### Computed minimum direct gap, ionisation energy and electron affinity of films that contain tellurium

Each row of the table is one of 12 films that contain tellurium, and the columns give the minimum direct gap, ionisation energy and electron affinity. All values come from calculations with WC, run in SIESTA. All crystal structures in this set come from an earlier relaxation with PBEsol.

```
crystal,crystal structure,film,minimum direct gap (eV),ionisation energy (eV),electron affinity (eV)
Ga4TeSe5(010),–,"12 Å, Te at the surface",1.304,4.98,3.9
SnPb2TeSe2(100),Immm,4.3 Å,0.689,4.07,3.4
ZnCdHgTe3(010),Imm2,4.5 Å,1.971,5.22,3.2
GaCuTe2(110),I-42d,4.2 Å,1.484,4.92,3.6
Cd3Te2Se(100),Imm2,6.8 Å,1.696,5.39,3.7
ZnHg3Te2Se2(010),Cm,4.4 Å,1.843,5.26,3.4
In2TeC(11-20),R3m,5.9 Å,0.415,4.53,4.2
GeSn2Te2Se(11-20),P3m1,6.4 Å,0.563,4.54,4.2
MgCd4Te2Se3(11-20),R3m,8.8 Å,1.684,5.65,4.0
InTe(101),I4/mcm,5.4 Å,0.556,4.59,4.0
CaTe(001),rock salt,12.6 Å,1.824,4.58,2.8
Al2TeC(11-20),R3m,3.6 Å,1.567,4.91,3.5
```

The minimum direct gap ranges from 0.415 eV for In2TeC(11-20) to 1.971 eV for ZnCdHgTe3(010). In most cases, a crystal whose electron affinity is larger has a minimum direct gap that is smaller, although there are exceptions.

MgCd4Te2Se3(11-20) and SnPb2TeSe2(100) go against this tendency. The electron affinity of MgCd4Te2Se3(11-20) (4.0 eV) is larger than that of SnPb2TeSe2(100) (3.4 eV), yet its minimum direct gap (1.684 eV) is larger than the minimum direct gap of SnPb2TeSe2(100) (0.689 eV). Cd3Te2Se(100) and Al2TeC(11-20) also go against the tendency. Of the two, Cd3Te2Se(100) has the larger electron affinity (3.7 eV versus 3.5 eV), and still its minimum direct gap is larger, with 1.696 eV for Cd3Te2Se(100) against 1.567 eV for Al2TeC(11-20). The mean minimum direct gap is 1.784 eV for the 3 crystals that contain cadmium and 1.138 eV for all the others.